**Crystals of three elements: elastic constant C33 and elastic constant C44**

The table below lists the elastic constant C33 and elastic constant C44 of 10 crystals of three elements. All values were calculated with SevenNet-l3i5+D3(BJ) in SevenNet 0.13.0.

| crystal | structure | C33 (GPa) | C44 (GPa) |
|---|---|---|---|
| Sc4GaN5 | R-3m | 404.09 | 101.1 |
| GaIn4N5 | I-4 | 177.64 | 81.2 |
| HfSiC2 | P3m1 | 218.33 | 29.6 |
| HfSiC2 | P6_3mc | 268.84 | 27.4 |
| NaBiSe2 | R-3m | 50.35 | 21.6 |
| GaInS3 | R32 | 123.63 | 13.0 |
| Zn3Cd2Te5 | R3m | 81.75 | 12.5 |
| WTeSe | P-6m2 | 50.33 | 8.7 |
| Ga4TeSe3 | P3m1 | 36.73 | 6.0 |
| Rb3Cr2Cl9 | P6_3/mmc | 30.46 | 4.8 |

The highest elastic constant C44 is found for Sc4GaN5 and the lowest for Rb3Cr2Cl9, with values of 101.1 GPa and 4.8 GPa. On the whole, the elastic constant C33 tends to be higher where the elastic constant C44 is higher. GaIn4N5 departs from this tendency: its elastic constant C44 is higher than that of HfSiC2 (P6_3mc) (81.2 GPa against 27.4 GPa), yet its elastic constant C33 is lower (177.64 GPa against 268.84 GPa).